Here are density, maximum atomic spin moment and volume per atom for 7 crystals that contain carbon. None of these are measured. They were calculated with PBE in the unnamed code. Unlike the other columns, the mean atomic mass is not computed. The formula gives it.

| crystal | density (g/cm³) | max. spin moment of an atom (μB) | volume per atom (Å³) | mean atomic mass (u) |
|---|---|---|---|---|
| Cr3NiC4 (Pmmm) | 6.372 | 1.301 | 8.6 | 32.8 |
| Mn3SnC (R-3m) | 8.117 | 1.534 | 12.1 | 59.1 |
| FeCO3 (R-3c) | 3.880 | 3.419 | 9.9 | 23.2 |
| Ca3TiP2C (P-6m2) | 2.570 | 0.510 | 22.3 | 34.6 |
| Fe3C2 (Pnma) | 7.589 | 1.731 | 8.4 | 38.3 |
| V2Si3C5 (P3m1) | 3.742 | 0.098 | 10.9 | 24.6 |
| Co8CN (Fm-3m) | 7.981 | 2.008 | 10.4 | 49.7 |

The density ranges from 2.570 g/cm³ for Ca3TiP2C to 8.117 g/cm³ for Mn3SnC. Crystals with a higher mean atomic mass mostly have a higher density as well. The tendency does not hold for Ca3TiP2C and FeCO3. The mean atomic mass is 34.6 u for Ca3TiP2C and 23.2 u for FeCO3. The density is 2.570 g/cm³ for Ca3TiP2C and 3.880 g/cm³ for FeCO3, so lower for Ca3TiP2C. Ca3TiP2C has the heavier atoms, yet it is the less dense of the two. Its atoms simply need more room, with 22.3 Å³ each against 9.9 Å³ in FeCO3. Since density is mean atomic mass over volume per atom, nothing else is needed to explain it.